Results for crystals that contain cadmium: mean nearest-neighbour distance and band gap

This table gives the mean nearest-neighbour distance and band gap of 10 crystals that contain cadmium as calculated with TPSS in VASP. Mean atomic masses were worked out from the formulas and do not depend on the method of calculation.

| crystal | structure | mean atomic mass (u) | mean nearest-neighbour distance (Å) | band gap (eV) |
|---|---|---|---|---|
| Cd2SnPb2Te5 | R3m | 140 | 3.1249 | 0.00 |
| Mg2CdBi2 | P-3m1 | 116 | 3.0029 | 0.00 |
| BaCdPt | P-6m2 | 148 | 2.9982 | 0.00 |
| ZnCd3S4 | P-43m | 66 | 2.4477 | 1.40 |
| CdSe | rock salt | 96 | 2.8585 | 0.00 |
| Hf2Cd | I4/mmm | 156 | 3.0503 | 0.00 |
| CdHgTeSe | P3m1 | 130 | 2.7387 | 0.00 |
| ZnCd5Se6 | R3 | 92 | 2.5936 | 0.83 |
| CdS | zinc blende | 72 | 2.5700 | 1.24 |
| CdPbTe2 | R-3m | 144 | 3.1145 | 0.00 |

In most pairs of crystals, the one with the larger band gap has the smaller mean nearest-neighbour distance. The mean nearest-neighbour distance spans from 2.4477 Å for ZnCd3S4 to 3.1249 Å for Cd2SnPb2Te5.